Density, mean nearest-neighbour distance and formation energy computed for crystals of space group P4/nmm

The unnamed code was used to calculate density, mean nearest-neighbour distance and formation energy at the PBEsol level for 11 crystals of space group P4/nmm, and the table reports the values obtained.

```json
[
  {"crystal": "NaAlGa", "density (g/cm³)": 3.117, "mean nearest-neighbour distance (Å)": 2.8035, "formation energy (eV/atom)": -0.0722},
  {"crystal": "TaW", "density (g/cm³)": 18.317, "mean nearest-neighbour distance (Å)": 2.7579, "formation energy (eV/atom)": -0.0810},
  {"crystal": "ScHfAl", "density (g/cm³)": 6.491, "mean nearest-neighbour distance (Å)": 2.9211, "formation energy (eV/atom)": -0.1957},
  {"crystal": "Ta2Ni3", "density (g/cm³)": 13.440, "mean nearest-neighbour distance (Å)": 2.5666, "formation energy (eV/atom)": -0.3099},
  {"crystal": "ThAu2Ge2", "density (g/cm³)": 12.730, "mean nearest-neighbour distance (Å)": 2.6838, "formation energy (eV/atom)": -0.5187},
  {"crystal": "TiRuGe", "density (g/cm³)": 7.793, "mean nearest-neighbour distance (Å)": 2.5796, "formation energy (eV/atom)": -0.5616},
  {"crystal": "LiMgAs", "density (g/cm³)": 3.416, "mean nearest-neighbour distance (Å)": 2.6109, "formation energy (eV/atom)": -0.6773},
  {"crystal": "ZrInN2", "density (g/cm³)": 7.934, "mean nearest-neighbour distance (Å)": 2.2769, "formation energy (eV/atom)": -0.8022},
  {"crystal": "Th2SiGeTe2", "density (g/cm³)": 8.731, "mean nearest-neighbour distance (Å)": 3.0483, "formation energy (eV/atom)": -0.9738},
  {"crystal": "ZrMoN2", "density (g/cm³)": 8.280, "mean nearest-neighbour distance (Å)": 2.1721, "formation energy (eV/atom)": -1.0871},
  {"crystal": "ThPSe", "density (g/cm³)": 8.448, "mean nearest-neighbour distance (Å)": 2.9191, "formation energy (eV/atom)": -1.4799}
]
```

Formation energy ranges from -1.4799 eV/atom for ThPSe to -0.0722 eV/atom for NaAlGa. The values of formation energy and mean nearest-neighbour distance in the table are not related in a clear way. For the subset of 3 crystals that contain thorium, the average formation energy is -0.9908 eV/atom. The complementary subset averages -0.4734 eV/atom.